Calculated formation energy and mean nearest-neighbour distance are given for 13 crystals of space group P-3m1. The calculations were done with PET-OMAD-S in UPET.

| crystal | formation energy (eV/atom) | mean nearest-neighbour distance (Å) |
|---|---|---|
| MgB2C2 | -0.030 | 1.792 |
| BaAl2C2 | 0.014 | 2.278 |
| Sn2C | 0.940 | 2.373 |
| Al3Cu2 | -0.166 | 2.459 |
| Ga3AsP2 | -0.065 | 2.543 |
| CaBe2Sb2 | -0.314 | 2.613 |
| CaMg2As2 | -0.946 | 2.720 |
| LiAuSn2 | -0.310 | 2.735 |
| Mg2PbSe2S | -1.039 | 2.748 |
| Sc3Au2Rh | -0.855 | 2.790 |
| Al2Ga | 0.014 | 2.843 |
| TiTa | 0.131 | 2.877 |
| Al2In | 0.103 | 2.883 |

In this table, no clear relation is seen between formation energy and mean nearest-neighbour distance. The mean nearest-neighbour distance ranges from 1.792 Å for MgB2C2 to 2.883 Å for Al2In.